The table below holds calculated values of density of states near the Fermi level and distance to the site's neighbours for 12 point defects in crystals that contain silver. All of them come from PBE runs in VASP 6.6.1.

\begin{tabular}{lrrrr}
\hline
crystal & crystal structure & defect & DOS within 0.4 eV of the Fermi level (states/eV per atom) & mean distance to neighbours (Å) \\
\hline
AgAu & R-3m & 6.25\% Zn & 0.3 & 2.896 \\
Ni3Ag3Sn2 & P-4m2 & 8.33\% Fe & 0.6 & 2.710 \\
Co2Ag & CdI2 type & 12.5\% Au & 1.0 & 2.723 \\
Ag & P6\_3/mmc & 2.78\% Pt & 0.3 & 2.909 \\
Li3Ag5 & P3m1 & 20\% Zn & 0.3 & 2.858 \\
AlCu2Ag & P2/m & 25\% Au & 0.3 & 2.729 \\
AlNiCuAg & F-43m & Ge-doped, cell of 32 atoms & 0.4 & 2.588 \\
SrAg2Si2 & I4/mmm & Ge-doped, cell of 25 atoms & 0.3 & 2.411 \\
CuAgAs2Te2 & Pmn2\_1 & P-doped, cell of 24 atoms & 0.3 & 2.393 \\
Al6Co3AgRu2 & P-3m1 & 5.56\% Cd & 0.5 & 2.842 \\
AgPt & WC type & 8.33\% Ni & 0.6 & 2.816 \\
Al2Ni3Ag3 & Pmm2 & 12.5\% Cd & 0.6 & 2.750 \\
\hline
\end{tabular}

The distance to the site's neighbours ranges from 2.393 Å for P-doped CuAgAs2Te2 to 2.909 Å for Ag with 2.78% Pt. The distance to the site's neighbours and the density of states near the Fermi level show no clear relation in this table.